### Crystals of space group R3m and their calculated band gaps

Calculations with LDA in GPAW 26.7.0 supply the band gaps of 6 crystals of space group R3m, and these values make up the table below. The geometries were not optimized anew: they had been relaxed beforehand with PBE+D3(BJ). Unlike the other columns, the mean atomic mass is not calculated but obtained from the formula of each crystal.

| crystal | mean atomic mass (u) | band gap (eV) |
|---|---|---|
| In2PI | 97 | 0.83 |
| In2PBr | 85 | 1.05 |
| GaSbTeSe2 | 95 | 0.00 |
| YInSe2S | 79 | 1.18 |
| In2PCl | 74 | 1.09 |
| BiSbTeSe2 | 123 | 0.26 |

The band gap is largest for YInSe2S, which reaches 1.18 eV, and smallest for GaSbTeSe2, which has 0.00 eV. A general tendency may be observed here: the larger the band gap, the lower, as a rule, the mean atomic mass. The tendency does not hold in every case. Compare In2PI and GaSbTeSe2: the former has the larger band gap (0.83 eV against 0.00 eV), but its mean atomic mass is higher (97 u against 95 u).